We calculate the volume per atom and band gap of 8 crystals that contain selenium with r2SCAN+rVV10 in the unnamed plane-wave code, and the following table reports the results. The formula of each crystal fixes its mean atomic mass, so this column is not a computed result.

| crystal | volume per atom (Å³) | band gap (eV) | mean atomic mass (u) |
|---|---|---|---|
| Zn5PbTe3Se3 (P3m1) | 27.3 | 0.0 | 96.15 |
| PbSe (P4/nmm) | 28.4 | 0.5 | 143.09 |
| Sn4Te2SeS (P4/mmm) | 28.8 | 0.0 | 105.13 |
| Se2C (CdI2 type) | 16.8 | 0.0 | 56.65 |
| TaMoSe4 (Cm) | 21.3 | 0.0 | 98.80 |
| Ge2Sn2Se3S (Pm) | 24.8 | 1.0 | 81.46 |
| Ti4Te3Se3S2 (P3m1) | 23.8 | 0.0 | 72.94 |
| GaInSe2 (Cm) | 25.3 | 1.2 | 85.62 |

- The volume per atom spans a range from 16.8 Å³ for Se2C to 28.8 Å³ for Sn4Te2SeS.
- The table shows a general tendency for the volume per atom to rise as the mean atomic mass rises.
- Compare TaMoSe4 with Ge2Sn2Se3S. The mean atomic mass of TaMoSe4 is higher (98.80 u against 81.46 u), while its volume per atom is smaller (21.3 Å³ against 24.8 Å³).